Recorded below are the mean nearest-neighbour distance and longitudinal speed of sound of 18 crystals of space group Pm-3m. Every value was calculated with PBEsol using SIESTA.

| crystal | mean nearest-neighbour distance (Å) | longitudinal speed of sound (km/s) |
|---|---|---|
| SrB6 | 1.900 | 9.203 |
| WO | 2.052 | 5.877 |
| TaMo3C4 | 2.184 | 7.657 |
| Mg3CdO4 | 2.205 | 7.633 |
| Zr3TiN4 | 2.248 | 8.462 |
| YRh3B | 2.252 | 5.851 |
| Hf3MoC4 | 2.267 | 6.705 |
| KNa3H4 | 2.528 | 5.426 |
| Na3IO | 2.535 | 4.285 |
| Ca3GeO | 2.535 | 6.246 |
| Li8TeS3 | 2.538 | 5.611 |
| Li8Te3S | 2.639 | 4.247 |
| K3NaH4 | 2.726 | 4.723 |
| Cd3PbS4 | 2.776 | 4.306 |
| La3InB | 2.850 | 3.717 |
| KAg3Br4 | 2.935 | 3.043 |
| Pb4TeS3 | 3.048 | 3.551 |
| Rb4I3F | 3.541 | 2.452 |

Of the crystals in the table, Rb4I3F has the largest mean nearest-neighbour distance, at 3.541 Å, and SrB6 the smallest, at 1.900 Å. On the whole, the mean nearest-neighbour distance is smaller where the longitudinal speed of sound is higher. An exception is Zr3TiN4: its longitudinal speed of sound is higher than that of WO (8.462 km/s against 5.877 km/s), yet its mean nearest-neighbour distance is larger (2.248 Å against 2.052 Å).